Collected here are the density and volume per atom of 15 crystals that contain zinc, as obtained from PET-OMat-S calculations in UPET. The mean atomic mass follows from the chemical formula alone and is not a result of the calculations. It should be kept in mind that such calculations say nothing about whether every one of these crystals can be made. Some exist only on paper.

| crystal | structure | mean atomic mass (u) | density (g/cm³) | volume per atom (Å³) |
|---|---|---|---|---|
| VZn2Au | P4/mmm | 94.67 | 10.41 | 15.100 |
| ZnCdBi4 | F222 | 168.95 | 8.27 | 33.908 |
| ZnHgAs | half-Heusler | 113.63 | 8.09 | 23.322 |
| Zn3WN4 | Pmn2_1 | 54.50 | 7.18 | 12.607 |
| MnZn6 | Cmmm | 63.89 | 6.92 | 15.332 |
| Zn6SnSe7 | I4/mmm | 75.98 | 6.10 | 20.674 |
| MnZnO2 | C2/m | 38.08 | 5.83 | 10.839 |
| ZnBeCd3Te4Se | C222 | 100.10 | 5.42 | 30.640 |
| Mg2ZnPd | P4/mmm | 55.10 | 5.38 | 16.998 |
| ZnCd4Te2Se2S | Cm | 96.02 | 5.31 | 30.029 |
| Zn2TeSe | Pmc2_1 | 84.33 | 5.28 | 26.522 |
| ZnWF6 | R-3 | 45.40 | 5.07 | 14.867 |
| Zn2HgSn3P6 | P-4m2 | 72.78 | 4.99 | 24.215 |
| Mg3Zn3Se5S | Cm | 58.00 | 3.91 | 24.640 |
| MgZn4S5 | Imm2 | 44.61 | 3.57 | 20.766 |

At one end of the range lies ZnCdBi4, with a volume per atom of 33.908 Å³. At the other lies MnZnO2, with 10.839 Å³. Where the mean atomic mass is higher, the volume per atom is mostly larger too. Against this trend, VZn2Au has a higher mean atomic mass than Mg3Zn3Se5S (94.67 u and 58.00 u), but a volume per atom that is smaller, 15.100 Å³ as opposed to 24.640 Å³. In the comparison of ZnHgAs with Zn2TeSe, the tendency is broken once more. Here ZnHgAs has the higher mean atomic mass of the two, at 113.63 u against 84.33 u, whereas its volume per atom of 23.322 Å³ is smaller than the 26.522 Å³ of Zn2TeSe.